**Minimum direct gaps for a set of crystals of space group C2/m**

Given: the minimum direct gaps of 10 crystals of space group C2/m, as calculated with LDA (VWN) in FLEUR MaX-R8.1. A separate method, r2SCAN+D3(BJ), was used to relax the structures first. Only the mean atomic mass is taken from the formula. The calculations do not supply it.

```
crystal      minimum direct gap (eV)  mean atomic mass (u)
BiI                            0.629                167.94
ZrHf2Se2S4                     0.728                 81.60
Sc6Te7Se2                      1.140                 88.06
GaSe                           1.284                 74.35
Mo2SeS3                        1.449                 61.18
AlSe                           1.947                 52.98
Cd3Bi2S2Cl8                    2.672                 73.53
Hg3Bi2S2Cl8                    2.885                 91.16
YCl3                           4.415                 48.81
AlCl3                          5.023                 33.33
```

Crystals with a higher mean atomic mass mostly have a smaller minimum direct gap. The tendency does not hold for Hg3Bi2S2Cl8 against GaSe. With a mean atomic mass of 91.16 u against 74.35 u, Hg3Bi2S2Cl8 still has a minimum direct gap of 2.885 eV, which is larger than the 1.284 eV of GaSe.

Averaged over the 4 crystals that contain chlorine, the minimum direct gap is 3.749 eV, against 1.196 eV for the others. The largest minimum direct gap belongs to AlCl3, at 5.023 eV, and the smallest minimum direct gap to BiI, at 0.629 eV.